The table below lists the volume per atom and density of 17 crystals that contain selenium, calculated with SevenNet-0+D3(BJ) in SevenNet. The mean atomic mass in the table is not a calculated result. It follows directly from the formula.

| crystal | volume per atom (Å³) | mean atomic mass (u) | density (g/cm³) |
|---|---|---|---|
| Bi4Te4SeS (P2/m) | 31.105 | 145.74 | 7.78 |
| InSb3Te5Se (Pm) | 30.214 | 119.71 | 6.58 |
| BiSbSe3 (R3m) | 27.374 | 113.53 | 6.89 |
| Sb3AsTe3Se3 (R3m) | 27.985 | 105.99 | 6.29 |
| Sb2SeSI2 (Pmc2_1) | 30.103 | 101.39 | 5.59 |
| MoTeSe (P-6m2) | 22.156 | 100.84 | 7.56 |
| HfPtSe2S2 (Pm) | 20.387 | 99.27 | 8.09 |
| ZrHf2Se4S2 (Cm) | 23.224 | 92.02 | 6.58 |
| ZnIn2Se4 (Aem2) | 26.767 | 87.27 | 5.41 |
| GaInSe2 (P3m1) | 27.198 | 85.62 | 5.23 |
| ZrSe2 (P4_2/nmc) | 23.177 | 83.06 | 5.95 |
| Ga4Te2SeS (P3m1) | 26.190 | 80.64 | 5.11 |
| ZrSeS (P3m1) | 22.836 | 67.42 | 4.90 |
| SiSe2 (Ibam) | 26.613 | 62.01 | 3.87 |
| Zn7Se3S4 (R3m) | 20.849 | 58.77 | 4.68 |
| Zn5SeS4 (Imm2) | 20.107 | 53.41 | 4.41 |
| Al4TeSe2S (P3m1) | 25.115 | 53.19 | 3.52 |

The largest volume per atom belongs to Bi4Te4SeS, and the smallest to Zn5SeS4. The volume per atom mostly rises along with the mean atomic mass. It does not hold for HfPtSe2S2 and SiSe2. Here the crystal with the higher mean atomic mass, HfPtSe2S2 (99.27 u against 62.01 u), is also the one whose volume per atom is smaller (20.387 Å³ against 26.613 Å³). Likewise, MoTeSe does not follow the pattern relative to Ga4Te2SeS. Its mean atomic mass is higher (100.84 u, compared with 80.64 u for Ga4Te2SeS), and yet its volume per atom of 22.156 Å³ is smaller than the value of 26.190 Å³ for Ga4Te2SeS.